Crystals of the Cu3Au type that contain palladium: elastic constant C11 and lattice parameter a

We calculate the elastic constant C11 and lattice parameter a of 15 crystals of the Cu3Au type that contain palladium with PET-OMAD-S in UPET 0.3.1, and the following table reports the results.

```
crystal  C11 (GPa)  a (Å)
MgPd3        170.5  3.906
LiPd3        180.9  3.814
InPd3        183.4  3.970
YPd3         193.0  4.056
Pd3Pb        196.6  4.040
Au3Pd        198.8  4.022
ScPd3        200.9  3.946
AuPd3        201.1  3.925
Cu3Pd        203.0  3.655
LuPd3        209.9  4.023
Pd3Sn        235.3  3.972
Pd3Pt        256.6  3.881
ZrPd3        267.0  3.968
TiPd3        285.6  3.867
LaPd3        309.6  4.129
```

- LaPd3 shows the highest elastic constant C11 in the table (309.6 GPa), while MgPd3 shows the lowest (170.5 GPa).
- We find no clear connection between the lattice parameter a and the elastic constant C11 of these crystals.
- In the series ScPd3 200.9 GPa, YPd3 193.0 GPa, LaPd3 309.6 GPa, one element descends its group, and the elastic constant C11 rises at some steps and falls at others.